This table holds 12 chlorine-doped crystals. The change in volume per atom, distance to the site's neighbours, maximum gap near the Fermi level and substitution energy shown for each were calculated with PBEsol in the unnamed plane-wave code.

<table>
<tr><th>crystal</th><th>crystal structure</th><th>defect</th><th>change in volume (%)</th><th>mean distance to neighbours (Å)</th><th>max. gap near the Fermi level (eV)</th><th>substitution energy (eV)</th></tr>
<tr><td>ZnHgS2</td><td>P6_3mc</td><td>Cl-doped, cell of 32 atoms</td><td>2.66</td><td>2.75</td><td>0.299</td><td>0.61</td></tr>
<tr><td>Mg2Pb4Se3S3</td><td>Cm</td><td>Cl-doped, cell of 24 atoms</td><td>0.73</td><td>3.07</td><td>0.437</td><td>-0.06</td></tr>
<tr><td>Cd8Se3S5</td><td>P3m1</td><td>Cl-doped, cell of 48 atoms</td><td>1.21</td><td>2.77</td><td>0.514</td><td>0.40</td></tr>
<tr><td>KY2CuS4</td><td>Cmcm</td><td>Cl-doped, cell of 32 atoms</td><td>-0.39</td><td>2.86</td><td>0.800</td><td>0.32</td></tr>
<tr><td>AlAgTe2</td><td>I-42d</td><td>Cl-doped, cell of 32 atoms</td><td>0.60</td><td>2.91</td><td>0.964</td><td>0.58</td></tr>
<tr><td>MgCr2O4</td><td>I4_1/amd</td><td>Cl-doped, cell of 28 atoms</td><td>3.61</td><td>2.37</td><td>1.024</td><td>4.31</td></tr>
<tr><td>SrGa2Te2Se2</td><td>Cccm</td><td>Cl-doped, cell of 28 atoms</td><td>-0.47</td><td>2.83</td><td>1.024</td><td>-0.03</td></tr>
<tr><td>NbVO5</td><td>Cc</td><td>Cl-doped, cell of 28 atoms</td><td>3.99</td><td>2.38</td><td>1.586</td><td>1.92</td></tr>
<tr><td>GeTe2O6</td><td>P2_1/c</td><td>Cl-doped, cell of 36 atoms</td><td>3.89</td><td>2.61</td><td>1.897</td><td>2.36</td></tr>
<tr><td>TaNbO5</td><td>Pm</td><td>Cl-doped, cell of 28 atoms</td><td>0.81</td><td>2.42</td><td>1.952</td><td>3.20</td></tr>
<tr><td>Ba2ZrTiO6</td><td>Fm-3m</td><td>Cl-doped, cell of 40 atoms</td><td>3.12</td><td>2.34</td><td>2.303</td><td>3.80</td></tr>
<tr><td>Na4SeSO8</td><td>F222</td><td>Cl-doped, cell of 28 atoms</td><td>7.82</td><td>2.68</td><td>2.765</td><td>1.59</td></tr>
</table>

The distance to the site's neighbours ranges from 2.34 Å for Cl-doped Ba2ZrTiO6 up to 3.07 Å for Cl-doped Mg2Pb4Se3S3. On the whole, distance to the site's neighbours falls as substitution energy rises in this table, though not in every case. Not every pair fits. The distance to the site's neighbours of Cl-doped AlAgTe2 is larger than that of Cl-doped SrGa2Te2Se2 (2.91 Å against 2.83 Å), although the substitution energy of Cl-doped AlAgTe2 is higher (0.58 eV against -0.03 eV).

Each defect is neutral, and its energy counts atoms as exchanged with the pure elements.